### Films that contain hydrogen: ionisation energy, electron affinity and minimum direct gap

Below are 7 films that contain hydrogen. For each, the table gives ionisation energy, electron affinity and minimum direct gap, calculated with LDA in SIESTA. Each crystal structure was first relaxed with PBEsol, then used in these calculations.

```
crystal         crystal structure                              film  ionisation energy (eV)  electron affinity (eV)  minimum direct gap (eV)
K2PtH4(100)                I4/mmm                             5.7 Å                    4.82                   1.873                    2.991
AlH3(010)                    Pnnm                            11.0 Å                    6.20                   3.667                    2.596
Mg3HF5(110)                     –            10 Å, H at the surface                    5.86                   2.532                    4.712
NaLi2H3(10-10)              P-3m1                             5.3 Å                    4.59                   2.061                    3.077
CsHF2(100)                 I4/mcm                             6.1 Å                    7.70                   0.929                    6.769
NaBH4(001)               P4_2/nmc                             5.8 Å                    6.88                   0.747                    6.130
Ge3H(111)                       –  10 Å, H-capped, H at the surface                    4.54                   4.069                    0.472
```

- Minimum direct gap and electron affinity tend to move in opposite directions. Where the minimum direct gap is larger, the electron affinity is mostly smaller.
- Not every crystal fits. Mg3HF5(110) has a larger minimum direct gap than K2PtH4(100) (4.712 eV against 2.991 eV), but a larger electron affinity (2.532 eV against 1.873 eV).
- CsHF2(100) has the largest minimum direct gap in the table, at 6.769 eV. Ge3H(111) has the smallest minimum direct gap, at 0.472 eV.